This table covers density of states near the Fermi level and mean nearest-neighbour distance for 16 films that contain lanthanum. The numbers come from calculations. They were run in the unnamed plane-wave code with r2SCAN.

| crystal | crystal structure | film | DOS within 0.2 eV of the Fermi level (states/eV per atom) | mean nearest-neighbour distance (Å) |
|---|---|---|---|---|
| LaNiSi(100) | I4_1md | 8.4 Å | 0.74 | 2.523 |
| LaInO(100) | P4/nmm | 10.1 Å | 0.21 | 2.517 |
| LaRhSi(001) | P2_13 | 6.3 Å | 0.58 | 2.467 |
| LaPd2Sb2(100) | P4/nmm | 9.3 Å | 0.52 | 2.731 |
| La3InCu6Au2(110) | – | 7 Å, Au at the surface | 0.58 | 2.718 |
| La3Ce2C10(110) | – | 14 Å, Ce at the surface | 0.37 | 1.742 |
| LaScTe(100) | P4/nmm | 6.7 Å | 1.14 | 3.119 |
| La2InNi2(100) | P4/mbm | 7.5 Å | 0.71 | 2.584 |
| LaCu2Si2(100) | I4/mmm | 8.3 Å | 0.45 | 2.508 |
| La2CoCuO6(11-20) | R-3 | 5.5 Å | 0.16 | 1.941 |
| LaCo2Ge(11-20) | R-3m | 6.1 Å | 0.84 | 2.391 |
| La2Lu3Sc(11-20) | – | 11 Å, Sc at the surface | 1.74 | 3.420 |
| LaLu(11-20) | – | 11 Å, La at the surface | 1.67 | 3.412 |
| LaRu2As2(100) | I4/mmm | 4.2 Å | 0.80 | 2.521 |
| LaIrGe3(100) | I4mm | 4.5 Å | 0.64 | 2.607 |
| LaMg2Zn2(100) | I4/mmm | 6.5 Å | 0.76 | 2.741 |

The density of states near the Fermi level and the mean nearest-neighbour distance tend to rise together. A higher density of states near the Fermi level usually comes with a larger mean nearest-neighbour distance. Some crystals may not follow. LaCo2Ge(11-20) and LaPd2Sb2(100) break this trend. LaCo2Ge(11-20) has the higher density of states near the Fermi level of the two, 0.84 states/eV per atom against 0.52 states/eV per atom. Yet its mean nearest-neighbour distance is smaller: 2.391 Å against 2.731 Å.

Among these crystals, La2Lu3Sc(11-20) has the highest density of states near the Fermi level. La2CoCuO6(11-20) has the lowest one. Averages help here. The 3 crystals that contain copper reach a mean density of states near the Fermi level of 0.40 states/eV per atom. The rest give a mean of 0.82 states/eV per atom.